# The volume per atom and density of states near the Fermi level of crystals that contain indium

Below, the volume per atom and density of states near the Fermi level of 8 crystals that contain indium are shown. These values were obtained from PBEsol calculations in VASP 6.6.1.

```
crystal       structure  volume per atom (Å³)  DOS within 0.2 eV of the Fermi level (states/eV per atom)
Y2In           P6_3/mmc                  27.2                                                      1.308
YInPd2          Heusler                  18.7                                                      0.500
In2B3Sb5            R3m                  23.2                                                      0.445
In2Ag2Au3Sn3       C2/m                  22.6                                                      0.365
InCuAg2          I4/mmm                  16.4                                                      0.298
In2Au3            P-3m1                  20.7                                                      0.271
In5Sb3PN            R3m                  28.6                                                      0.194
In4AsN3            Pmm2                  18.0                                                      0.109
```

A clear link between density of states near the Fermi level and volume per atom is not seen here. Of all entries, the volume per atom of In5Sb3PN is largest (28.6 Å³). That of InCuAg2 is smallest (16.4 Å³).